The minimum direct gaps of 10 crystals that contain oxygen were calculated with the unnamed plane-wave code at the HSE06 level and are collected in the table. The geometries used here come from an earlier relaxation with PBEsol. Note on the columns: the mean atomic mass is taken from the formula, not calculated.

```
crystal     structure  minimum direct gap (eV)  mean atomic mass (u)
Sr2ZrHfO6        I4/m                    5.585                    54
BaMg2Hg3O6       C2/m                    3.356                    74
WSnO5          Pmc2_1                    3.117                    55
BaCaTi2O6       Fm-3m                    3.339                    37
ScInCdO4          R3m                    2.712                    48
SiGe2SnO8        Cmm2                    3.692                    35
NbGaO4          P-4m2                    3.743                    38
TiMnFeO5         Amm2                    2.385                    30
LaYAl2O6        I-42m                    5.195                    38
K2TaSbO6        Fm-3m                    4.438                    48
```

At the top end, Sr2ZrHfO6 reaches a minimum direct gap of 5.585 eV, and at the bottom end TiMnFeO5 has 2.385 eV. In this table there is no clear relation between minimum direct gap and mean atomic mass. BaMg2Hg3O6 and BaCaTi2O6 have nearly the same minimum direct gap (3.356 eV and 3.339 eV) but clearly different mean atomic masses (74 u and 37 u).